**Screening of crystals of space group R3m that contain carbon: lattice parameter a, density of states near the Fermi level and density**

Calculations with r2SCAN in the unnamed code provided the lattice parameter a, density of states near the Fermi level and density of 7 crystals of space group R3m that contain carbon, which are presented in the following table.

| crystal | a (Å) | DOS within 0.2 eV of the Fermi level (states/eV per atom) | density (g/cm³) |
|---|---|---|---|
| Ta2GaC | 3.0866 | 0.33 | 13.03 |
| HfTa2Nb2C5 | 3.1869 | 0.27 | 11.44 |
| TaNbMoC2 | 3.1149 | 0.49 | 10.56 |
| Nb2GaC | 3.1151 | 0.38 | 7.71 |
| HfTi3CN3 | 3.0728 | 0.35 | 7.64 |
| V2GaC | 2.8987 | 0.53 | 6.49 |
| TiVC | 3.0004 | 0.83 | 5.12 |

The density of states near the Fermi level ranges from 0.27 states/eV per atom for HfTa2Nb2C5 to 0.83 states/eV per atom for TiVC. The data suggest an inverse tendency: where the density is higher, the density of states near the Fermi level is usually lower. An exception is TaNbMoC2. Its density (10.56 g/cm³) is higher than that of HfTi3CN3 (7.64 g/cm³), yet its density of states near the Fermi level, 0.49 states/eV per atom, is higher than the 0.35 states/eV per atom of HfTi3CN3. The mean density of states near the Fermi level is 0.36 states/eV per atom for the 3 entries that contain tantalum and 0.52 states/eV per atom for all other entries.